### Band gap, density, formation energy and volume per atom of crystals that contain oxygen

Listed are 12 crystals that contain oxygen with their band gap, density, formation energy and volume per atom, as calculated with r2SCAN+rVV10 in VASP.

| crystal | structure | band gap (eV) | density (g/cm³) | formation energy (eV/atom) | volume per atom (Å³) |
|---|---|---|---|---|---|
| SnPHO3 | Cc | 3.715 | 4.00 | -1.7045 | 13.76 |
| ZrTiO4 | I-4m2 | 2.587 | 4.38 | -3.5571 | 12.84 |
| ZrSiO4 | I-4m2 | 3.776 | 4.47 | -3.1740 | 11.35 |
| MgZn2Sn3O6 | P4mm | 0.000 | 5.02 | -1.5428 | 16.72 |
| In2Si2O7 | C2/m | 3.614 | 5.03 | -2.5929 | 11.93 |
| SiGe3O8 | Pmm2 | 3.009 | 5.77 | -2.1763 | 8.98 |
| YGaO3 | Pnma | 4.804 | 6.27 | -3.1213 | 10.94 |
| PbSb2O6 | P-31m | 2.466 | 6.95 | -1.6718 | 14.52 |
| Zr3HfO8 | P-4m2 | 4.670 | 7.22 | -3.8669 | 11.12 |
| Sn6O | P-31c | 0.000 | 7.46 | -0.0919 | 23.17 |
| ZrHf3O8 | P-4m2 | 4.950 | 9.56 | -3.9212 | 10.92 |
| Hf3GeO8 | Pm-3m | 0.000 | 9.95 | -3.1717 | 10.24 |

Crystals with a larger band gap generally have a lower formation energy. Although the band gap of SnPHO3 is larger than that of Hf3GeO8 (3.715 eV against 0.000 eV), its formation energy is higher (-1.7045 eV/atom against -3.1717 eV/atom). The formation energy ranges from -3.9212 eV/atom for ZrHf3O8 to -0.0919 eV/atom for Sn6O. For the 3 crystals that contain tin, the mean formation energy is -1.1131 eV/atom, against -3.0281 eV/atom for the others.